The following table gives the calculated transverse speed of sound and bulk modulus of 9 crystals of three elements. The calculations were carried out with vdW-DF-C09 in SIESTA.

```
crystal,structure,transverse speed of sound (km/s),bulk modulus (GPa)
Cs2HgTe,Heusler,1.2,21
Cs2BrF,P4/mbm,1.5,22
Cs2HgS,Heusler,1.3,26
LiMg2Zn,Heusler,3.7,51
CaSiF6,Fm-3m,3.3,69
Al2PN,R3m,4.5,111
ZnCu3O4,Pm-3m,2.9,202
TaCuO3,R-3c,2.8,236
Ti3NbN4,Pm-3m,5.7,308
```

As a rule, though not without exceptions, the crystals with the higher bulk moduli are also those with the higher transverse speeds of sound. The tendency does not hold for TaCuO3 and LiMg2Zn. Here TaCuO3 has the higher bulk modulus (236 GPa, against 51 GPa for LiMg2Zn), but its transverse speed of sound, 2.8 km/s, is lower than the 3.7 km/s found for LiMg2Zn. The 3 crystals that contain caesium have a mean bulk modulus of 23 GPa, while the mean for the remaining crystals is 163 GPa.